Below you will find degree of spin polarisation near the Fermi level, Fermi velocity and density of states near the Fermi level of 6 crystals of space group I4/mmm. The numbers come from r2SCAN calculations run in GPAW. We did not relax the structures in this step. That had already been done with PBEsol. The mean atomic mass in the table is not a calculated result. It follows directly from the formula.

```
crystal	degree of spin polarisation (%)	mean atomic mass (u)	mean Fermi velocity (×10⁵ m/s)	DOS within 0.2 eV of the Fermi level (states/eV per atom)
Ni2Pt	70.72	104.16	3.410	1.17
Ni2Pd	73.66	74.60	3.212	1.19
Ni2Au	66.07	104.79	3.256	0.94
Fe2CoPt	69.73	91.43	3.664	0.87
Fe2CoPd	69.73	69.26	3.608	0.82
TiAu2	45.61	147.27	3.213	0.44
```

In most cases a higher degree of spin polarisation near the Fermi level goes along with a higher density of states near the Fermi level. Fe2CoPd and Ni2Au are a case where it does not hold. Fe2CoPd has 69.73 % for degree of spin polarisation near the Fermi level and Ni2Au has 66.07 %, yet the density of states near the Fermi level of Fe2CoPd is lower, at 0.82 states/eV per atom against 0.94 states/eV per atom. Averaged over the 3 crystals that contain nickel, the degree of spin polarisation near the Fermi level is 70.15 %. The others average 61.69 %.